This table lists the Debye temperature, Poisson's ratio and elastic constant C33 of 7 crystals of space group I4_1/amd. We calculate all values with PBE in the unnamed plane-wave code.

| crystal | elastic Debye temperature (K) | Poisson's ratio | C33 (GPa) |
|---|---|---|---|
| WPbO4 | 198.61 | 0.3728 | 126 |
| SrWO4 | 262.32 | 0.3344 | 130 |
| CaWO4 | 294.03 | 0.3429 | 131 |
| SnO2 | 398.69 | 0.3427 | 189 |
| TiO2 | 567.01 | 0.3602 | 190 |
| ZrO2 | 402.11 | 0.3928 | 210 |
| HfSiO4 | 583.12 | 0.2908 | 458 |

WPbO4 shows the lowest elastic constant C33 (126 GPa), while HfSiO4 shows the highest (458 GPa). As a rule, though not without exceptions, the Debye temperature is higher where the elastic constant C33 is higher. ZrO2 breaks the pattern relative to TiO2. Its elastic constant C33 is higher (210 GPa against 190 GPa), while its Debye temperature is lower (402.11 K against 567.01 K). The mean elastic constant C33 is 129 GPa among the 3 crystals that contain tungsten and 262 GPa among the others.